## Computed effective hole mass and band gap for a set of crystals that contain aluminium

The effective hole mass and band gap given here for 9 crystals that contain aluminium were obtained by calculation, with LDA as the method and CP2K as the code. A prior relaxation with PBEsol provided the crystal structures on which these calculations are based. It should be kept in mind that these results do not show whether the crystals can all be made, as some are purely theoretical.

<table>
<tr><th>crystal</th><th>structure</th><th>hole mass (mₑ)</th><th>band gap (eV)</th></tr>
<tr><td>AlGa2AsP2</td><td>Cm</td><td>0.2</td><td>1.4</td></tr>
<tr><td>Al3Ga2In2P7</td><td>I-4m2</td><td>0.2</td><td>1.5</td></tr>
<tr><td>Al3GaAsP3</td><td>R3m</td><td>0.3</td><td>1.4</td></tr>
<tr><td>AlGa3In2N6</td><td>P31m</td><td>0.4</td><td>1.3</td></tr>
<tr><td>Al2Ga3InN6</td><td>R3</td><td>0.5</td><td>2.0</td></tr>
<tr><td>Al3InN4</td><td>Pm</td><td>0.7</td><td>2.2</td></tr>
<tr><td>LaAlO3</td><td>Imma</td><td>1.6</td><td>3.6</td></tr>
<tr><td>Al4InN5</td><td>Immm</td><td>1.6</td><td>2.9</td></tr>
<tr><td>LaScAlBiO6</td><td>Pm</td><td>2.5</td><td>1.8</td></tr>
</table>

If the crystals that contain gallium are taken separately, their 5 values of effective hole mass average 0.3 mₑ, whereas the others average 1.6 mₑ. Comparing the columns shows that a larger band gap mostly accompanies a larger effective hole mass, even if the pattern has exceptions. The comparison between AlGa3In2N6 and Al3Ga2In2P7 departs from this pattern, since AlGa3In2N6 has the larger effective hole mass, 0.4 mₑ against 0.2 mₑ, while its band gap is smaller, 1.3 eV against 1.5 eV.